# The Young's modulus, longitudinal speed of sound and density of crystals that contain nickel

None of the numbers below were measured. The Young's modulus, longitudinal speed of sound and density of these 16 crystals that contain nickel were calculated with SevenNet-l3i5 in SevenNet. One property here is not a result of the calculations at all: the mean atomic mass follows from the formula alone.

| crystal | structure | Young's modulus (GPa) | longitudinal speed of sound (km/s) | density (g/cm³) | mean atomic mass (u) |
|---|---|---|---|---|---|
| NiPdSn8 | C222 | 26 | 2.91 | 7.72 | 111.48 |
| Cr3NiBi4 | P-3m1 | 51 | 2.99 | 9.49 | 131.33 |
| In2Ni6BiSb | Pmm2 | 61 | 3.87 | 9.31 | 91.25 |
| MnNiBi2 | P-3m1 | 73 | 3.31 | 10.21 | 132.90 |
| Hf2NiRu | Heusler | 82 | 4.12 | 12.81 | 129.19 |
| Ti2FeNiO6 | R3 | 113 | 6.81 | 4.79 | 30.63 |
| Ni2CuGe2 | Pmma | 120 | 4.95 | 8.19 | 65.24 |
| Al3NiRhRu | P4mm | 151 | 6.14 | 7.20 | 57.27 |
| Ni3Sb | Cu3Au type | 152 | 5.02 | 9.57 | 74.46 |
| Ni2Pd | Immm | 153 | 5.06 | 9.88 | 74.60 |
| Co2Ni2Cu3Pd | Pmm2 | 174 | 5.49 | 9.37 | 66.54 |
| Al4Co2NiIr | Pmm2 | 176 | 5.93 | 7.99 | 59.59 |
| NiPd | Pmmn | 176 | 5.11 | 10.39 | 82.56 |
| CoNi2Ru | Cc | 210 | 5.81 | 9.97 | 69.35 |
| MnCo4Ni3 | P-4m2 | 226 | 5.68 | 8.73 | 58.34 |
| Co2NiPt | P4/mmm | 252 | 5.29 | 12.66 | 92.91 |

- Of all the crystals here, Co2NiPt has the highest Young's modulus (252 GPa) and NiPdSn8 the lowest (26 GPa).
- There is a clear tendency here for a higher Young's modulus to come with a higher longitudinal speed of sound.
- Not every crystal fits. NiPd has a Young's modulus of 176 GPa and Ti2FeNiO6 one of 113 GPa, so the Young's modulus of NiPd is higher. Yet the longitudinal speed of sound of NiPd is lower: 5.11 km/s against 6.81 km/s.
- Split the table in two. The 5 crystals that contain cobalt average 208 GPa in Young's modulus, the others 105 GPa.